For 8 crystals that contain molybdenum, the mean nearest-neighbour distance and density were calculated with r2SCAN+D3(BJ)-ATM+SOC using the unnamed plane-wave code, and the values are given below.

<table>
<tr><th>crystal</th><th>structure</th><th>mean nearest-neighbour distance (Å)</th><th>density (g/cm³)</th></tr>
<tr><td>MoSeS</td><td>P-3m1</td><td>2.465</td><td>5.9</td></tr>
<tr><td>MoS2</td><td>P6_3/mmc</td><td>2.402</td><td>4.9</td></tr>
<tr><td>MoSO</td><td>P4/nmm</td><td>2.246</td><td>5.7</td></tr>
<tr><td>MoTeS</td><td>P6_3mc</td><td>2.521</td><td>6.6</td></tr>
<tr><td>W3MoS8</td><td>P-6m2</td><td>2.405</td><td>6.9</td></tr>
<tr><td>MoSeS</td><td>P-6m2</td><td>2.466</td><td>5.9</td></tr>
<tr><td>MoSe2</td><td>P6_3/mmc</td><td>2.527</td><td>6.8</td></tr>
<tr><td>ZrHfMo4</td><td>F-43m</td><td>2.824</td><td>10.1</td></tr>
</table>

The density ranges from 4.9 g/cm³ for MoS2 to 10.1 g/cm³ for ZrHfMo4. A tendency is seen for the mean nearest-neighbour distance to rise with the density: a higher density mostly goes with a larger mean nearest-neighbour distance. One exception is given by W3MoS8, whose density (6.9 g/cm³) is higher than that of MoTeS (6.6 g/cm³) while its mean nearest-neighbour distance (2.405 Å) is smaller than that of MoTeS (2.521 Å).